Calculated maximum atomic spin moment and Fermi velocity for crystals that contain manganese

We calculated maximum atomic spin moment and Fermi velocity for 18 crystals that contain manganese with LDA in SIESTA 5.4.2, and the results are collected in the table below. The geometries were taken as relaxed with PBE, a different method from the one used for these results.

| crystal | max. spin moment of an atom (μB) | mean Fermi velocity (×10⁵ m/s) |
|---|---|---|
| Mn2CoSi (F-43m) | 2.40 | 1.32 |
| MnCo2Pt (Pmm2) | 2.86 | 1.84 |
| MnCoNiPt (Pmmm) | 2.90 | 2.33 |
| Mn2CoSn (F-43m) | 2.98 | 1.86 |
| MnNi2Pt (Pmmm) | 3.31 | 2.12 |
| Mn2Au (I4/mmm) | 3.38 | 3.65 |
| MnCoPdPt (Pmmm) | 3.40 | 2.62 |
| MnFe2Au (Pmm2) | 3.41 | 2.57 |
| MnAuIr2 (Pmm2) | 3.46 | 2.66 |
| MnNiPdPt (Pmmm) | 3.48 | 3.03 |
| MnNi2Au (Pmm2) | 3.59 | 2.30 |
| MnFeTe2 (P-3m1) | 3.65 | 3.03 |
| MnNiAs (half-Heusler) | 3.70 | 6.35 |
| MnAlAu2 (Heusler) | 3.72 | 7.83 |
| MnCd2Rh (Heusler) | 3.79 | 4.39 |
| MnCoTeSe (P3m1) | 3.81 | 2.55 |
| MnNiO2 (P4/mmm) | 4.06 | 3.64 |
| MnCrTe2 (P4/mmm) | 4.32 | 5.47 |

The largest maximum atomic spin moment in the table belongs to MnCrTe2, at 4.32 μB, and the smallest to Mn2CoSi, at 2.40 μB. Sorting by maximum atomic spin moment mostly sorts by Fermi velocity as well: crystals with a larger maximum atomic spin moment generally show a higher Fermi velocity. The trend breaks for MnCoTeSe and Mn2Au. With 3.81 μB against 3.38 μB, the maximum atomic spin moment of MnCoTeSe is larger, while its Fermi velocity of 2.55 ×10⁵ m/s is lower than the 3.65 ×10⁵ m/s of Mn2Au.